### Point defects in crystals that contain oxygen compared by distance to the site's neighbours and maximum gap near the Fermi level

The following table collects calculated distance to the site's neighbours and maximum gap near the Fermi level for 9 point defects in crystals that contain oxygen. We obtain them with PBEsol in VASP.

```
crystal     crystal structure                                            defect  mean distance to neighbours (Å)  max. gap near the Fermi level (eV)
SrTiO3                 I4/mcm                        La-doped, cell of 40 atoms                           2.7113                               2.148
LiAlO2                   R-3m  7.69% Cd, +1% biaxial strain in the (0001) plane                           2.1466                               5.179
BaSrTi2O6                P4mm                        In-doped, cell of 40 atoms                           2.1165                               2.259
Zn2Al3InO8                 Cm                         N-doped, cell of 28 atoms                           2.0515                               1.498
GeSnO4                 Pmn2_1                        Sb-doped, cell of 24 atoms                           2.0365                               0.417
LiTaO3                   Cmcm                        Sn-doped, cell of 30 atoms                           2.0353                               2.893
HfWO5                    Pmma                        Nb-doped, cell of 28 atoms                           1.9629                               0.623
ZrHf3O8                 P-42m                        Ti-doped, cell of 24 atoms                           1.8796                               3.492
NaNO3                    R-3c                                            25% Si                           1.5734                               2.543
```

The smallest maximum gap near the Fermi level belongs to Sb-doped GeSnO4 (0.417 eV), the largest maximum gap near the Fermi level to LiAlO2 with 7.69% Cd (5.179 eV). In this table, the distance to the site's neighbours and the maximum gap near the Fermi level show no clear relation. Although the distance to the site's neighbours of Sb-doped GeSnO4 (2.0365 Å) almost equals that of Sn-doped LiTaO3 (2.0353 Å), their maximum gaps near the Fermi level differ clearly: 0.417 eV against 2.893 eV.